## Calculated effective hole masses of crystals that contain selenium

Listed are 13 crystals that contain selenium together with their effective hole masses. The numbers come from calculations with r2SCAN, run in VASP 6.6.1. Be aware that the structures were not relaxed with the same method. The relaxation was done earlier with rev-vdW-DF2. No calculation is behind the mean atomic mass. It is fixed by the composition given in the formula.

| crystal | structure | hole mass (mₑ) | mean atomic mass (u) |
|---|---|---|---|
| Pb4TeSeS2 | Pm | 0.212 | 137.4 |
| MgPbSeS | P6_3mc | 0.716 | 85.6 |
| HgPbSeS | P6_3mc | 1.426 | 129.7 |
| GeSb2Te3Se | R3m | 0.089 | 111.1 |
| Ge4Se3S | Cmc2_1 | 0.383 | 69.9 |
| Pd2Pt2TeSe6S | P1 | 0.585 | 103.0 |
| Sn8Se3S5 | Cm | 0.304 | 84.2 |
| Ge7SnSe8 | Cm | 0.370 | 78.7 |
| HfPtSe2S2 | Pm | 0.812 | 99.3 |
| Ge4Se3S | P-1 | 0.387 | 69.9 |
| MoTeSe | Pmmn | 1.347 | 100.8 |
| MoTeSe | P-6m2 | 0.986 | 100.8 |
| WMoTe2SeS | P3m1 | 0.995 | 107.7 |

In this table the mean atomic mass and the effective hole mass show no clear relation to each other. HfPtSe2S2 and MoTeSe (Pmmn) are almost equal in mean atomic mass, at 99.3 u and 100.8 u. In effective hole mass they are clearly apart, at 0.812 mₑ and 1.347 mₑ. At 1.426 mₑ, HgPbSeS tops the table in effective hole mass, while GeSb2Te3Se sits at the bottom with 0.089 mₑ. If you separate out the 3 crystals that contain molybdenum, their mean effective hole mass comes to 1.109 mₑ. The remaining crystals have a mean of 0.528 mₑ.